In the following table I have gathered the band gaps of 14 crystals of space group P3m1 that contain sulfur, which were obtained from HSE06@PBE calculations carried out in GPAW 26.7.0. Before these calculations, the structures of the crystals had been relaxed with a different method, rev-vdW-DF2. The mean atomic mass is included for comparison, and it is obtained from the chemical formula rather than from the calculations.

| crystal | mean atomic mass (u) | band gap (eV) |
|---|---|---|
| ZrSO | 46.4 | 2.878 |
| ZrSeS | 67.4 | 1.425 |
| HgPbS2 | 118.0 | 1.389 |
| W2Se3S | 106.1 | 1.346 |
| WMoSe3S | 91.5 | 1.288 |
| Hf4Se7S | 108.2 | 1.177 |
| InGe2BiS5 | 69.9 | 1.150 |
| Sn3Se5S | 87.0 | 1.069 |
| SnPbSeS | 109.2 | 1.068 |
| WMoTeSeS2 | 91.7 | 1.040 |
| Pt2SeS3 | 94.2 | 0.964 |
| BePbSeS | 81.8 | 0.953 |
| Mo2Te3S | 101.1 | 0.765 |
| Mo4Se3S5 | 65.1 | 0.685 |

The band gap ranges from 0.685 eV for Mo4Se3S5, which has the smallest band gap, up to 2.878 eV for ZrSO, which has the largest band gap. The band gap does not follow the mean atomic mass in any obvious pattern across this set of crystals.